Calculated values of shear modulus and transverse speed of sound are given below for 11 crystals of space group Cmcm. All calculations used MACE-MPA-0 and were run in MACE.

| crystal | shear modulus (GPa) | transverse speed of sound (km/s) |
|---|---|---|
| YSc2N3 | 143.5 | 5.46 |
| ZrHfAl6 | 81.9 | 3.95 |
| BaCaZr2O6 | 78.1 | 3.87 |
| AlNiRu | 58.0 | 2.69 |
| YRe2SiB | 60.3 | 2.43 |
| EuRh2SiAs | 47.5 | 2.37 |
| YRe2GeC | 45.5 | 2.02 |
| SnSbClO2 | 18.1 | 1.81 |
| Li2AgBi | 14.7 | 1.52 |
| CsBaI3 | 4.6 | 1.09 |
| AgBi2 | 9.4 | 0.98 |

Of the crystals listed, YSc2N3 has the highest transverse speed of sound (5.46 km/s) and AgBi2 the lowest (0.98 km/s). A higher transverse speed of sound tends to go with a higher shear modulus, although not in every case. This does not hold for every pair. AlNiRu has the higher transverse speed of sound (2.69 km/s against 2.43 km/s for YRe2SiB), yet its shear modulus is lower: 58.0 GPa against 60.3 GPa.